### Volume per atom, density of states near the Fermi level and density for a set of crystals of space group Pmm2 that contain carbon

We calculated the volume per atom, density of states near the Fermi level and density of 8 crystals of space group Pmm2 that contain carbon with rev-vdW-DF2, using VASP. The results are given in the table. The mean atomic mass is not a calculated result. It follows from the formula.

```
crystal  volume per atom (Å³)  DOS within 0.2 eV of the Fermi level (states/eV per atom)  mean atomic mass (u)  density (g/cm³)
TiSiSnC                 17.37                                                       0.73                 51.67            4.940
NbSiSnC                 16.96                                                       0.63                 62.93            6.161
GePb4C3                 21.96                                                       0.46                117.18            8.861
HfSiC2                  12.44                                                       0.37                 57.65            7.696
GePb3C4                 17.07                                                       0.34                 92.78            9.025
GeSn4C3                 19.02                                                       0.22                 72.94            6.367
ZrSi3C4                 13.65                                                       0.17                 27.94            3.398
Si4GeC3                 13.78                                                       0.11                 27.63            3.329
```

The volume per atom and the mean atomic mass tend to rise together. An exception is TiSiSnC. Its volume per atom is larger than that of NbSiSnC (17.37 Å³ against 16.96 Å³), but its mean atomic mass is lower: 51.67 u against 62.93 u. The volume per atom of TiSiSnC (17.37 Å³) is close to that of GePb3C4 (17.07 Å³). The mean atomic mass, however, is 51.67 u for TiSiSnC and 92.78 u for GePb3C4. The volume per atom is largest for GePb4C3 and smallest for HfSiC2. For the 5 crystals that contain silicon, the mean volume per atom is 14.84 Å³, against 19.35 Å³ for the rest.